**Transverse speed of sound and elastic constant C12 for a set of crystals that contain tellurium**

For 15 crystals that contain tellurium, we calculated the transverse speed of sound and elastic constant C12 with MACE-MPA-0 in MACE, and the results are collected in the table below.

| crystal | transverse speed of sound (km/s) | C12 (GPa) |
|---|---|---|
| Hg6TeSe4S (P3m1) | 1.326 | 34.23 |
| Sr3GeTe (P3m1) | 1.670 | 32.62 |
| Mg3Te2S (I-4m2) | 2.124 | 23.69 |
| Ag4TeSe5 (I4/m) | 1.569 | 31.91 |
| Y2PTe2O (P-3m1) | 2.321 | 45.47 |
| Zn6TeSe3S2 (P3m1) | 2.237 | 43.37 |
| WMoTe2O12 (P4/mmm) | 4.546 | 33.20 |
| Pb6Te5Se (P-3m1) | 1.624 | 21.98 |
| Cd3TeSeS (P3m1) | 1.622 | 28.99 |
| MgTe (zinc blende) | 1.772 | 31.48 |
| Zn6TeSe2S3 (P3m1) | 2.316 | 38.07 |
| MoTe3O12 (P4/mmm) | 4.440 | 17.46 |
| ZnCuTeS (R3m) | 1.693 | 40.83 |
| Fe5CoTe6 (P-3m1) | 2.392 | 9.81 |
| TiRuTe (half-Heusler) | 2.536 | 141.11 |

Comparing the transverse speed of sound with the elastic constant C12 across the table reveals no clear trend. At 141.11 GPa, the elastic constant C12 of TiRuTe is the highest in the table. That of Fe5CoTe6, 9.81 GPa, is the lowest.